Here are 12 crystals that contain iron. The columns show maximum atomic spin moments. These are calculated values. The method is RPBE, and the program is VASP 6.6.1. The geometries were not relaxed in this step. They had been relaxed with PBEsol before. The atomic mass values are not results of the calculations. They follow from the composition in the formula. A calculated result says nothing about synthesis. Some of these crystals have only been predicted.

| crystal | structure | max. spin moment of an atom (μB) | mean atomic mass (u) |
|---|---|---|---|
| FeCo2O4 | spinel | 3.4 | 34 |
| MnFeCoPd | P4mm | 3.2 | 69 |
| FeNi6Pt | P4/mmm | 2.8 | 75 |
| Fe7Ni3Rh4 | Pm | 2.6 | 70 |
| Fe2TeSe | C222 | 2.6 | 80 |
| FeCo2Ni2 | C2/m | 2.5 | 58 |
| Fe2CoO4 | spinel | 2.2 | 34 |
| HfFe2 | cubic Laves | 1.8 | 97 |
| ZrFe2 | cubic Laves | 1.8 | 68 |
| Fe4TeSeO12 | Cmmm | 1.1 | 35 |
| FeWSi2 | Amm2 | 1.1 | 74 |
| Fe4WTeO12 | Cmmm | 1.0 | 40 |

The mean atomic mass and the maximum atomic spin moment show no clear relation in this table.